Defect formation energy and outward shift of the neighbours in a set of point defects in crystals that contain nickel

The following table holds calculated values. It gives the defect formation energy and outward shift of the neighbours for 11 point defects in crystals that contain nickel. The calculations used PBEsol in VASP 6.6.1.

| crystal | crystal structure | defect | defect formation energy (eV) | mean outward shift of neighbours (Å) |
|---|---|---|---|---|
| Al5NiW2 | P4/mmm | Al vacancy (next to 6 Al, 2 Ni and 4 W), cell of 31 atoms | 2.89 | −0.057 |
| MgNi4O5 | R-3m | O vacancy (site 2 of 3), cell of 39 atoms | 1.90 | −0.097 |
| TiCoNiSi6 | P3m1 | Ni-on-Co antisite, cell of 36 atoms | 0.34 | 0.025 |
| ZrZnNi4 | F-43m | Zr-on-Zn antisite, cell of 24 atoms | −0.03 | 0.021 |
| Ni6SiGe | P4/mmm | Ni vacancy (next to 8 Ni and 4 Si), cell of 31 atoms | 1.68 | −0.036 |
| NiRhAs | P4/nmm | As-on-Rh antisite, cell of 24 atoms | 2.97 | 0.037 |
| Al5Ni4Cu | P4/m | Al-on-Ni antisite, cell of 30 atoms | 1.89 | 0.121 |
| InNi2AuBi | P3m1 | Ni vacancy (next to 3 Au, 2 Bi, 3 In and 3 Ni), cell of 29 atoms | −0.04 | −0.036 |
| CoNi3Si8 | Pmmm | Si vacancy (next to 4 Ni), cell of 23 atoms | 1.59 | 0.011 |
| Co3NiSi8 | Cmmm | Co-on-Si antisite (next to 4 Co), cell of 24 atoms | 1.29 | −0.005 |
| NiCu | R-3m | Cu vacancy, cell of 31 atoms | 1.48 | −0.035 |

The outward shift of the neighbours does not follow the defect formation energy in any clear way here. The defect formation energy ranges from −0.04 eV for the Ni vacancy in InNi2AuBi to 2.97 eV for the As-on-Rh antisite in NiRhAs. All defects here carry no charge. The energies refer to exchanging atoms with the pure elements.